**Calculated mean nearest-neighbour distance, density and minimum direct gap for crystals that contain aluminium**

For this part of the report we calculated the mean nearest-neighbour distance, density and minimum direct gap of 13 crystals that contain aluminium using LDA in GPAW, and the results are collected in the table. We did not need any calculation for the mean atomic mass, because it comes straight from the formula.

| crystal | structure | mean nearest-neighbour distance (Å) | density (g/cm³) | minimum direct gap (eV) | mean atomic mass (u) |
|---|---|---|---|---|---|
| HfAlAu | half-Heusler | 2.67 | 11.4 | 0.7 | 134.15 |
| ScAl2BiO6 | I-42m | 1.95 | 6.9 | 2.7 | 40.39 |
| ZrAl2Ru | F-43m | 2.71 | 6.7 | 0.3 | 61.56 |
| TiAl2Ru | F-43m | 2.62 | 6.1 | 0.5 | 50.73 |
| AlCuSe2 | P6_3/mmc | 2.30 | 4.9 | 1.1 | 62.12 |
| GaAlAs2 | R3m | 2.44 | 4.6 | 0.9 | 61.64 |
| AlBAs2 | R3m | 2.16 | 4.4 | 0.7 | 46.91 |
| GaAl3N4 | I-42m | 1.89 | 4.0 | 3.4 | 25.84 |
| AlGa2InP4 | P-4m2 | 2.38 | 4.0 | 1.3 | 50.64 |
| AlGa3P4 | Amm2 | 2.35 | 3.7 | 1.5 | 45.01 |
| SrAlSiH | P3m1 | 2.10 | 3.3 | 1.3 | 35.92 |
| Al3BP2N2 | P-4m2 | 1.94 | 3.0 | 0.3 | 22.71 |
| Al4AsP3 | Amm2 | 2.36 | 2.8 | 1.3 | 34.47 |

ZrAl2Ru comes out with the largest mean nearest-neighbour distance in the table, 2.71 Å, while GaAl3N4 has the smallest, 1.89 Å. When we compare the mean atomic mass with the mean nearest-neighbour distance, we see that a higher mean atomic mass usually comes with a larger mean nearest-neighbour distance. This does not hold for AlCuSe2 and TiAl2Ru, though: the mean atomic mass of AlCuSe2 is higher (62.12 u compared with 50.73 u), yet its mean nearest-neighbour distance is smaller than that of TiAl2Ru (2.30 Å compared with 2.62 Å). The same thing happens with AlBAs2 and Al4AsP3. Even though AlBAs2 has the higher mean atomic mass, at 46.91 u versus 34.47 u, its mean nearest-neighbour distance is smaller: 2.16 Å for AlBAs2 and 2.36 Å for Al4AsP3.

One limitation is that calculations like this say nothing about whether each crystal can be made. Some are so far only on paper.